The table below lists surface energy and mean nearest-neighbour distance for 6 films with (100) faces, all calculated with CHGNet 0.3.0+D3(BJ) in the chgnet package.

| crystal | crystal structure | film | surface energy (J/m²) | mean nearest-neighbour distance (Å) |
|---|---|---|---|---|
| Ag2Se(100) | P2_12_12_1 | 9.0 Å | 0.6 | 2.5676 |
| Al4GaAs5(100) | Imm2 | 4.0 Å | 0.7 | 2.3973 |
| SrTiO3(100) | I4/mcm | 5.5 Å | 1.1 | 1.9726 |
| GeSnO4(100) | P-42_1m | 9.2 Å | 1.1 | 1.9057 |
| MgZnO2(100) | Pmn2_1 | 5.0 Å | 1.3 | 1.9278 |
| HfSiSe(100) | P4/nmm | 8.9 Å | 1.5 | 2.5813 |

Comparing surface energy with mean nearest-neighbour distance across the table, I don't see a clear pattern. Of all entries, HfSiSe(100) shows the highest surface energy, 1.5 J/m², and Ag2Se(100) the lowest, 0.6 J/m².